**Results for crystals of three elements: effective electron mass and volume per atom**

For this part of the work we calculated the effective electron mass and volume per atom of 11 crystals of three elements, using WC as implemented in SIESTA, and the results are collected in the table below. The column for mean atomic mass is derived from the formulas alone and required no calculation.

\begin{tabular}{lrrrr}
\hline
crystal & structure & electron mass (mₑ) & mean atomic mass (u) & volume per atom (Å³) \\
\hline
CsLi3S2 & P-3m1 & 0.39 & 36.31 & 31.288 \\
GeSn3Se8 & C2 & 0.16 & 88.38 & 30.110 \\
Ge3SnSe8 & C2 & 0.21 & 80.70 & 28.566 \\
Ca3SiS & P3m1 & 0.41 & 36.08 & 27.270 \\
KTlO & C2/m & 0.38 & 86.49 & 23.315 \\
AlInS3 & R3c & 0.13 & 47.60 & 19.617 \\
Sr2Pt3O8 & R-3m & 2.06 & 68.34 & 14.254 \\
Zr3HfO8 & C222 & 0.60 & 48.35 & 14.185 \\
LuYO3 & I4/mcm & 1.07 & 62.37 & 13.637 \\
Ag3PO3 & R3c & 0.54 & 57.51 & 13.283 \\
LiYF4 & I4\_1/a & 0.61 & 28.64 & 11.980 \\
\hline
\end{tabular}

Looking across the table, the volume per atom and the effective electron mass mostly move in opposite directions, so that a larger volume per atom usually comes with a smaller effective electron mass. This tendency does not hold everywhere. CsLi3S2 has a larger volume per atom than AlInS3 (31.288 Å³ against 19.617 Å³), yet its effective electron mass of 0.39 mₑ is larger than the 0.13 mₑ of AlInS3.

A further exception appears in the comparison of Sr2Pt3O8 with Ag3PO3, where the larger volume per atom belongs to Sr2Pt3O8 (14.254 Å³ as opposed to 13.283 Å³) even though the effective electron mass of Sr2Pt3O8, 2.06 mₑ, is larger than that of Ag3PO3, 0.54 mₑ. The effective electron mass of Sr2Pt3O8 and of Zr3HfO8 differs clearly (2.06 mₑ and 0.60 mₑ) even though their volume per atom is nearly identical (14.254 Å³ and 14.185 Å³). Of all the entries, Sr2Pt3O8 shows the largest effective electron mass, namely 2.06 mₑ, and AlInS3 the smallest, namely 0.13 mₑ. The 5 crystals that contain oxygen have a mean effective electron mass of 0.93 mₑ, against 0.32 mₑ for the remaining ones.